### Results: density of states near the Fermi level, transverse speed of sound, longitudinal speed of sound and product of resistivity and mean free path of crystals of three elements

The table below lists the density of states near the Fermi level, transverse speed of sound, longitudinal speed of sound and product of resistivity and mean free path of 10 crystals of three elements, as calculated with PBEsol in VASP 6.6.1.

```
crystal      structure  DOS within 0.2 eV of the Fermi level (states/eV per atom)  transverse speed of sound (km/s)  longitudinal speed of sound (km/s)  resistivity × mean free path (×10⁻¹⁶ Ω m²)
NbWSi4          P4/mmm                                                        0.2                             4.680                                 7.5                                       21.93
WMoN2             Pmm2                                                        0.5                             3.604                                 6.9                                        6.20
TaVN              P3m1                                                        0.5                             3.467                                 6.3                                       10.09
TaAl2Ru3        P4/mmm                                                        0.4                             3.419                                 6.2                                       13.61
Ti2CuRu         P4/mmm                                                        1.0                             2.928                                 5.9                                        8.76
TiNbCu2           Pmmm                                                        0.9                             2.588                                 5.4                                        6.67
InNi2Cu         I4/mmm                                                        0.4                             2.503                                 5.1                                        9.88
MnNiSb    half-Heusler                                                        0.2                             2.648                                 5.0                                       15.44
HfNbSi            P3m1                                                        0.6                             2.159                                 4.6                                       12.26
Hf2AlCu         P4/mmm                                                        0.6                             2.272                                 4.3                                       12.75
```

The transverse speeds of sound range from 2.159 km/s for HfNbSi to 4.680 km/s for NbWSi4. In general, the transverse speed of sound is higher where the longitudinal speed of sound is higher. A counterexample is TiNbCu2, whose longitudinal speed of sound (5.4 km/s) is higher than that of MnNiSb (5.0 km/s) but whose transverse speed of sound (2.588 km/s) is lower than the value for MnNiSb (2.648 km/s). The 4 crystals that contain copper have a mean transverse speed of sound of 2.573 km/s, against 3.329 km/s for the rest.